# Overview of the maximum shift of a host atom and maximum gap near the Fermi level of lithium interstitials

This table gives the maximum shift of a host atom and maximum gap near the Fermi level of 10 lithium interstitials. All values were calculated with PBEsol using VASP.

| crystal | crystal structure | defect | max. shift of a host atom (Å) | max. gap near the Fermi level (eV) |
|---|---|---|---|---|
| NiSi3P4 | Fmm2 | Li interstitial, +0.75% biaxial strain in the (110) plane, cell of 33 atoms | 0.09 | 0.24 |
| Cd4Te3Se | P3m1 | Li interstitial, cell of 33 atoms | 0.13 | 0.24 |
| GaN | R-3m | Li interstitial, cell of 29 atoms | 0.25 | 0.63 |
| B | R-3m | Li interstitial, cell of 49 atoms | 0.07 | 1.11 |
| TiGeO4 | Cmmm | Li interstitial, cell of 25 atoms | 0.17 | 1.57 |
| SrTiO3 | cubic perovskite | Li interstitial, cell of 41 atoms | 0.34 | 1.95 |
| ZrTiPb2O6 | P4mm | Li interstitial, cell of 31 atoms | 0.52 | 2.11 |
| Sc2BiClO4 | P4/mmm | Li interstitial, cell of 33 atoms | 0.49 | 2.52 |
| AlGa3O6 | Cm | Li interstitial, cell of 31 atoms | 0.26 | 2.69 |
| Si2N2O | Cmc2_1 | Li interstitial, cell of 31 atoms | 0.26 | 4.67 |

I find a mean maximum gap near the Fermi level of 2.58 eV for the 6 crystals that contain oxygen, and 0.56 eV for the rest. As a rule, though with some exceptions, I find a larger maximum shift of a host atom for crystals whose maximum gap near the Fermi level is larger. For the Li interstitial in Si2N2O and the Li interstitial in ZrTiPb2O6, the trend is reversed: the Li interstitial in Si2N2O has the larger maximum gap near the Fermi level of the two (4.67 eV and 2.11 eV), but the maximum shift of a host atom of the Li interstitial in Si2N2O (0.26 Å) is smaller than that of the Li interstitial in ZrTiPb2O6 (0.52 Å).